The table lists the densities of states near the Fermi level of 9 crystals that contain tin, as calculated with PW91 in SIESTA. Prior to these calculations, the structures were relaxed with PBE. The mean atomic mass column is obtained from the formula alone, not from the calculations.

<table>
<tr><th>crystal</th><th>structure</th><th>DOS within 0.2 eV of the Fermi level (states/eV per atom)</th><th>mean atomic mass (u)</th></tr>
<tr><td>Sc2Ni2Sn</td><td>P4/mbm</td><td>0.70</td><td>65.2</td></tr>
<tr><td>Ti3Sn</td><td>Cmcm</td><td>0.99</td><td>65.6</td></tr>
<tr><td>Ni3Sn</td><td>Fm-3m</td><td>0.74</td><td>73.7</td></tr>
<tr><td>MnInNiSn</td><td>F-43m</td><td>0.43</td><td>86.8</td></tr>
<tr><td>Ba2TiSnSe6</td><td>Pmm2</td><td>0.30</td><td>91.5</td></tr>
<tr><td>Cd2SnSe3</td><td>I4/mmm</td><td>0.17</td><td>96.7</td></tr>
<tr><td>Cu2AuSn</td><td>Ama2</td><td>0.28</td><td>110.7</td></tr>
<tr><td>CuAuSn2</td><td>Imm2</td><td>0.33</td><td>124.5</td></tr>
<tr><td>CuAgAu2Sn2</td><td>Immm</td><td>0.36</td><td>133.8</td></tr>
</table>

Among the listed crystals, the density of states near the Fermi level is highest for Ti3Sn, at 0.99 states/eV per atom, and lowest for Cd2SnSe3, at 0.17 states/eV per atom. When the crystals are compared by density of states near the Fermi level, those with the higher values are mostly found to have a lower mean atomic mass. An exception is found for CuAgAu2Sn2 and Cd2SnSe3: the density of states near the Fermi level of CuAgAu2Sn2 is higher (0.36 states/eV per atom against 0.17 states/eV per atom), yet its mean atomic mass is higher (133.8 u against 96.7 u). Among the listed crystals, 3 contain gold. Their mean density of states near the Fermi level is 0.32 states/eV per atom, against 0.55 states/eV per atom for the others.